This log entry collects the mean nearest-neighbour distance, maximum zone-centre phonon frequency without LO shift and minimum optical phonon frequency of 13 crystals that contain arsenic, calculated at the GFN1-xTB level in tblite.

```
crystal             mean nearest-neighbour distance (Å)  max. phonon at Γ, no LO shift (cm⁻¹)  min. optical phonon at Γ (cm⁻¹)
Al4Ga2As4PN (C222)                                2.269                                 418.0                               59
In3BAs2P2 (Cm)                                    2.312                                 635.0                             −194
AlB4As4N (R3m)                                    1.939                                 828.0                               75
Ga3AlAs4 (Pmm2)                                   2.457                                 328.1                               57
Al2Ga6As7N (P3m1)                                 2.375                                 557.6                               26
Al8As7P (Pmm2)                                    2.402                                 406.6                               44
Ga3AlAs4 (R3m)                                    2.467                                 330.9                               39
Ga4SbAs3 (P-43m)                                  2.529                                 215.4                               48
Al5As4P (I-4)                                     2.389                                 400.0                               89
AlB4As5 (Fmm2)                                    2.114                                 880.3                             −330
Al4AsP3 (Pm)                                      2.391                                 393.6                               68
In5SbAs4 (Imm2)                                   2.651                                 231.1                              −30
AlB3As2P2 (Cm)                                    2.058                                 700.1                              −34
```

Of all entries, In5SbAs4 comes out with the largest mean nearest-neighbour distance (2.651 Å) and AlB4As4N with the smallest mean nearest-neighbour distance (1.939 Å). Sorting by mean nearest-neighbour distance roughly reverses the order by maximum zone-centre phonon frequency without LO shift, with a larger mean nearest-neighbour distance usually meaning a lower maximum zone-centre phonon frequency without LO shift. Compared with Al4Ga2As4PN, In3BAs2P2 has a larger mean nearest-neighbour distance, 2.312 Å against 2.269 Å, and nevertheless a higher maximum zone-centre phonon frequency without LO shift, 635.0 cm⁻¹ against 418.0 cm⁻¹.

Negative entries in the phonon table stand for imaginary frequencies, so the structure is not stable in this form.